Table of band gaps, crystals that contain oxygen

Calculated band gaps for 11 crystals that contain oxygen follow. Method: LAK, program: VASP. All structures were relaxed with r2SCAN before these calculations. The mean atomic mass column comes from the chemical formula, not from the calculations.

| crystal | band gap (eV) | mean atomic mass (u) |
|---|---|---|
| WO2 (Pbcn) | 0.000 | 72 |
| HfWO4 (Cmmm) | 0.000 | 71 |
| KLaHf2O6 (Amm2) | 4.296 | 63 |
| ZrHf3O8 (Cmmm) | 4.129 | 63 |
| NaLaHfSnO6 (F-43m) | 3.837 | 56 |
| ZrHf2TiO8 (Cmmm) | 3.147 | 52 |
| Sr2NbSnO6 (P4/mmm) | 0.000 | 48 |
| Sr2Zr3SnO9 (P4/mmm) | 3.319 | 47 |
| SrCo2O3 (Cmmm) | 0.000 | 42 |
| ZnAl2GeO6 (P4/mmm) | 0.000 | 29 |
| MgO (CsCl type) | 3.569 | 20 |

Mean atomic mass and band gap show no clear relation in this table. Mean band gap: 3.532 eV for the 3 crystals that contain zirconium, 1.463 eV for the rest.